Table of minimum optical phonon frequency and maximum zone-centre phonon frequency without LO shift for crystals of three elements

MACE was used with MACE-MPA-0+D3(BJ) to calculate minimum optical phonon frequency and maximum zone-centre phonon frequency without LO shift. The calculations cover 15 crystals of three elements. The table below gives the results. The chemical formula alone gives the mean atomic mass. It is listed for reference, not as a calculated result.

| crystal | structure | min. optical phonon at Γ (cm⁻¹) | max. phonon at Γ, no LO shift (cm⁻¹) | mean atomic mass (u) |
|---|---|---|---|---|
| B2SbP | R3m | 123.2 | 569.83 | 43.6 |
| Al5As3P2 | R3m | 55.6 | 435.69 | 42.2 |
| NaLiO | I4/mmm | -123.0 | 616.78 | 15.3 |
| BiSb5Se6 | P3m1 | 22.4 | 193.09 | 107.6 |
| PbTiO3 | P4mm | 86.9 | 713.01 | 60.6 |
| CdHgS2 | P3m1 | 27.0 | 283.79 | 94.3 |
| SnCO4 | I-4 | 151.6 | 915.55 | 32.5 |
| Mg2CdAs2 | P-3m1 | 58.5 | 275.37 | 62.2 |
| WMo3S8 | Imm2 | 22.5 | 484.52 | 60.7 |
| AlInAs2 | P-4m2 | 75.5 | 337.63 | 72.9 |
| Mg3SeS2 | P3m1 | 51.0 | 370.91 | 36.0 |
| YIn4N5 | Immm | 91.2 | 511.19 | 61.8 |
| Sb2TeSe2 | R-3m | 61.2 | 199.32 | 105.8 |
| NbFeSb | half-Heusler | 198.1 | 237.40 | 90.2 |
| LaYS3 | P3m1 | 74.2 | 285.78 | 64.8 |

Crystals with a higher maximum zone-centre phonon frequency without LO shift mostly have a lower mean atomic mass. PbTiO3 and Mg3SeS2 are an example of an exception. Although the maximum zone-centre phonon frequency without LO shift of PbTiO3 is higher, at 713.01 cm⁻¹ against 370.91 cm⁻¹, its mean atomic mass is higher, at 60.6 u against 36.0 u. Averaged over the 3 crystals that contain oxygen, the maximum zone-centre phonon frequency without LO shift is 748.45 cm⁻¹. Averaged over the others, it is 348.71 cm⁻¹. An imaginary phonon frequency is reported here with a negative sign. Such a frequency marks the structure as unstable in this form.